Table of outward shift of the neighbours, maximum shift of a host atom and defect formation energy for chlorine vacancies in crystals that contain chlorine

Below are the outward shift of the neighbours, maximum shift of a host atom and defect formation energy of 6 chlorine vacancies in crystals that contain chlorine. All values were calculated with rVV10 in the unnamed plane-wave code.

| crystal | crystal structure | defect | mean outward shift of neighbours (Å) | max. shift of a host atom (Å) | defect formation energy (eV) |
|---|---|---|---|---|---|
| PaCl5 | C2/c | Cl vacancy (site 1 of 3), cell of 35 atoms | 0.3 | 0.83 | 0.1 |
| CrCl3 | R-3 | Cl vacancy, cell of 31 atoms | 0.2 | 0.18 | 1.2 |
| CoCl2 | C2/m | Cl vacancy, cell of 35 atoms | 0.2 | 0.26 | 1.2 |
| MgCl2 | CdI2 type | Cl vacancy, +1% biaxial strain in the (0001) plane, cell of 26 atoms | 0.0 | 0.05 | 1.6 |
| Ru2Br3Cl3 | Amm2 | Cl vacancy (site 1 of 2), cell of 31 atoms | 0.1 | 0.17 | 2.6 |
| ZrI2Cl2 | P2/c | Cl vacancy, cell of 29 atoms | 0.3 | 0.30 | 3.9 |

A larger outward shift of the neighbours tended to go with a larger maximum shift of a host atom. Defect energies were for neutral defects, with atoms exchanged with the pure elements.